Summary of calculated density of states near the Fermi level and surface energy in films with (111) faces

Here we summarize r2SCAN calculations in VASP of the density of states near the Fermi level and surface energy for 15 films with (111) faces.

```
crystal,crystal structure,film,DOS within 0.2 eV of the Fermi level (states/eV per atom),surface energy (J/m²)
TiGa3(111),Cu3Au type,9.1 Å,0.32,0.5
AcH2(111),fluorite,13.5 Å,0.30,0.6
Au(111),fcc,7.1 Å,0.29,0.9
YGa3(111),Cu3Au type,9.7 Å,0.39,1.0
Mg2Sc6O(111),Fm-3m,10.4 Å,0.98,1.3
Al2Cu(111),antifluorite,6.6 Å,0.53,1.4
Pd(111),fcc,17.9 Å,2.18,1.5
CoSi2(111),fluorite,12.3 Å,0.50,1.7
Ni3Ge(111),Cu3Au type,4.1 Å,1.41,1.8
Pt3Rh(111),Cu3Au type,6.7 Å,2.12,1.9
HfRh3(111),Cu3Au type,4.5 Å,1.06,2.3
TiNi3(111),Cu3Au type,4.1 Å,1.16,2.4
Ru(111),fcc,4.4 Å,1.28,2.4
V(111),bcc,12.0 Å,1.60,3.0
Cr(111),bcc,6.5 Å,1.28,3.8
```

In this table, Cr(111) has the highest surface energy, at 3.8 J/m², and TiGa3(111) the lowest, at 0.5 J/m². Crystals with a higher surface energy mostly have a higher density of states near the Fermi level as well, though the trend is not strict. One exception is TiNi3(111), with a surface energy of 2.4 J/m² and a density of states near the Fermi level of 1.16 states/eV per atom, compared with Pd(111), with a surface energy of 1.5 J/m² and a density of states near the Fermi level of 2.18 states/eV per atom. Its surface energy is higher, but its density of states near the Fermi level is lower. Comparing Cr(111) with Pt3Rh(111) gives a further exception. The surface energy is higher for Cr(111) (3.8 J/m² against 1.9 J/m²), but the density of states near the Fermi level of Cr(111) is lower (1.28 states/eV per atom against 2.12 states/eV per atom).